Substitution energy, distance to the site's neighbours and density of states near the Fermi level for a set of point defects in crystals that contain nitrogen

Each of the 11 point defects in crystals that contain nitrogen in the table was calculated with PBEsol using Quantum ESPRESSO, and the columns give their substitution energy, distance to the site's neighbours and density of states near the Fermi level.

```
crystal    crystal structure                      defect  substitution energy (eV)  mean distance to neighbours (Å)  DOS within 0.4 eV of the Fermi level (states/eV per atom)
Al2Ga2PN3               P3m1   S-doped, cell of 32 atoms                    −0.344                           2.3040                                                      0.106
Zr4C3N                  R-3m   P-doped, cell of 32 atoms                     0.390                           2.4497                                                      0.221
Hf2TiC2N                I4mm  Mo-doped, cell of 30 atoms                     2.663                           2.2480                                                      0.227
Hf5C2N3                 R-3m   S-doped, cell of 30 atoms                     2.062                           2.4762                                                      0.238
NbN                NiAs type   P-doped, cell of 36 atoms                     3.769                           2.3309                                                      0.238
MoN                 P6_3/mmc  Sn-doped, cell of 32 atoms                     4.288                           2.2460                                                      0.401
TiN                rock salt   P-doped, cell of 32 atoms                     4.303                           2.2782                                                      0.419
Ti2AlN              P6_3/mmc   B-doped, cell of 32 atoms                     3.212                           2.1163                                                      0.435
TiVCN                    R3m  Fe-doped, cell of 28 atoms                     3.845                           2.1127                                                      0.473
Zr2N                P4_2/mnm   P-doped, cell of 24 atoms                     2.068                           2.4459                                                      0.494
Ba3N                P6_3/mcm  Sr-doped, cell of 24 atoms                    −0.035                           2.5743                                                      0.862
```

There is a general tendency in the table for the substitution energy to be lower when the distance to the site's neighbours is larger. S-doped Hf5C2N3 and S-doped Al2Ga2PN3 go against this trend. S-doped Hf5C2N3 has the larger distance to the site's neighbours of the two (2.4762 Å against 2.3040 Å), yet its substitution energy, 2.062 eV, is higher than that of S-doped Al2Ga2PN3, −0.344 eV. One more exception involves P-doped TiN and B-doped Ti2AlN. If we compare the two, the distance to the site's neighbours of P-doped TiN is larger, 2.2782 Å against 2.1163 Å. Its substitution energy, however, is higher: 4.303 eV for P-doped TiN and 3.212 eV for B-doped Ti2AlN.

Each defect is neutral, and its energy is given for atoms exchanged with the pure elements.